This table gives calculated values of the density of states near the Fermi level, mean nearest-neighbour distance and density for 6 crystals that contain calcium. The calculations used PBE+D3(BJ) as implemented in VASP 6.6.1.

```
crystal            DOS within 0.2 eV of the Fermi level (states/eV per atom)  mean nearest-neighbour distance (Å)  density (g/cm³)
CaHg2Sb2 (I4/mmm)                                                       0.44                               2.9783             7.95
CaHg2As2 (I4/mmm)                                                       0.45                               2.7342             7.83
CaHg2P2 (I4/mmm)                                                        0.41                               2.6331             7.50
CaSi2 (I4/mmm)                                                          0.40                               2.4429             2.42
Ca2N (R-3m)                                                             0.32                               2.4118             2.27
CaN2 (I4/mmm)                                                           0.44                               1.6168             3.01
```

There is a tendency for a higher density of states near the Fermi level to go with a higher density. One counterexample is CaHg2As2, whose density of states near the Fermi level of 0.45 states/eV per atom is higher than that of CaHg2Sb2 (0.44 states/eV per atom), although its density, 7.83 g/cm³, is lower than the 7.95 g/cm³ of CaHg2Sb2. Among these crystals, the density of states near the Fermi level is highest for CaHg2As2 and lowest for Ca2N, at 0.45 states/eV per atom and 0.32 states/eV per atom respectively.